Crystals of space group R-3m that contain phosphorus compared by density, mean nearest-neighbour distance and density of states near the Fermi level

The following table collects calculated density, mean nearest-neighbour distance and density of states near the Fermi level for 9 crystals of space group R-3m that contain phosphorus. We obtain them with rev-vdW-DF2 in CP2K 2026.2. The calculations do not produce the mean atomic mass. It follows from the formula.

\begin{tabular}{lrrrr}
\hline
crystal & density (g/cm³) & mean nearest-neighbour distance (Å) & mean atomic mass (u) & DOS within 0.2 eV of the Fermi level (states/eV per atom) \\
\hline
B2PN & 3.510 & 1.94 & 16.65 & 0.3 \\
V2PN & 5.497 & 2.14 & 36.72 & 0.7 \\
Ti2PN & 4.754 & 2.23 & 35.18 & 0.4 \\
Ga2PN & 5.677 & 2.32 & 46.11 & 0.3 \\
Hf2PN & 11.516 & 2.37 & 100.49 & 0.2 \\
Zr2PN & 6.258 & 2.40 & 56.86 & 0.3 \\
In2PN & 6.643 & 2.52 & 68.66 & 0.3 \\
Sn2PN & 6.292 & 2.61 & 70.60 & 0.4 \\
Sn4P3 & 5.413 & 2.76 & 81.11 & 0.3 \\
\hline
\end{tabular}

Of all entries, Hf2PN has the highest density, at 11.516 g/cm³, and B2PN the lowest density, at 3.510 g/cm³. The density and the mean atomic mass tend to rise together: a higher density usually comes with a higher mean atomic mass. The tendency does not hold for Zr2PN and Sn4P3. Although Zr2PN has a higher density (6.258 g/cm³ against 5.413 g/cm³), its mean atomic mass is lower than that of Sn4P3 (56.86 u against 81.11 u). More room per atom explains the lower density of Sn4P3: each atom occupies 24.88 Å³, against 15.09 Å³ in Zr2PN. This difference exceeds the effect of its heavier atoms. With 5.497 g/cm³ and 5.413 g/cm³, V2PN and Sn4P3 almost match in density, yet they reach a mean atomic mass of 36.72 u and 81.11 u.